# Mean nearest-neighbour distance and minimum optical phonon frequency of crystals of space group Imm2 that contain nitrogen

This table contains 6 crystals of space group Imm2 that contain nitrogen. Their mean nearest-neighbour distance and minimum optical phonon frequency were not taken from experiment but calculated with r2SCAN in VASP.

| crystal | mean nearest-neighbour distance (Å) | min. optical phonon at Γ (cm⁻¹) |
|---|---|---|
| GaIn2SbN2 | 2.1555 | 71.3 |
| Ga3AsPN | 2.2140 | 84.0 |
| AgNO2 | 1.5096 | 37.2 |
| Al3AsPN | 2.1834 | 114.3 |
| P3N5 | 1.6584 | 252.8 |
| GaIn2N3 | 2.0243 | 107.4 |

At the upper end of the range of mean nearest-neighbour distance lies Ga3AsPN with 2.2140 Å. At the lower end lies AgNO2 with 1.5096 Å. Within this set of crystals, the minimum optical phonon frequency cannot be inferred from the mean nearest-neighbour distance, since no clear connection between the two is present.